**Results for point defects in crystals that contain oxygen: maximum atomic spin moment and gap between filled and empty levels**

The table below lists the maximum atomic spin moment and gap between filled and empty levels of 9 point defects in crystals that contain oxygen, calculated with WC in SIESTA. These calculations start from structures that had already been relaxed with r2SCAN.

```
crystal     crystal structure                               defect  max. spin moment of an atom (μB)  gap between filled and empty levels (eV)
InGaZnO4                  R3m           Fe-doped, cell of 49 atoms                               4.0                                     0.479
SnSiO4                 C222_1         Si vacancy, cell of 23 atoms                               1.1                                     0.607
Mg2Zn3O5                 Imm2                                10% N                               0.7                                     0.000
SrSnO3                   Imma            N-doped, cell of 40 atoms                               0.7                                     0.359
WSnO5                      C2           Al-doped, cell of 28 atoms                               0.7                                     0.092
MgZnSn4O10               Amm2                                10% N                               0.6                                     0.340
ZnGa2O4                spinel         Ga vacancy, cell of 27 atoms                               0.5                                     0.000
Si2GeO6                    C2           Al-doped, cell of 36 atoms                               0.2                                     0.000
Zn4GeSnO8               F-43m  Sn-on-Zn antisite, cell of 28 atoms                               0.0                                     0.000
```

Sorting the table by gap between filled and empty levels shows the maximum atomic spin moment generally increasing as well, with some exceptions. The tendency does not hold for MgZnSn4O10 with 10% N and Mg2Zn3O5 with 10% N. The gap between filled and empty levels is 0.340 eV for MgZnSn4O10 with 10% N and 0.000 eV for Mg2Zn3O5 with 10% N, while the maximum atomic spin moment is 0.6 μB and 0.7 μB respectively, so the maximum atomic spin moment of MgZnSn4O10 with 10% N is smaller.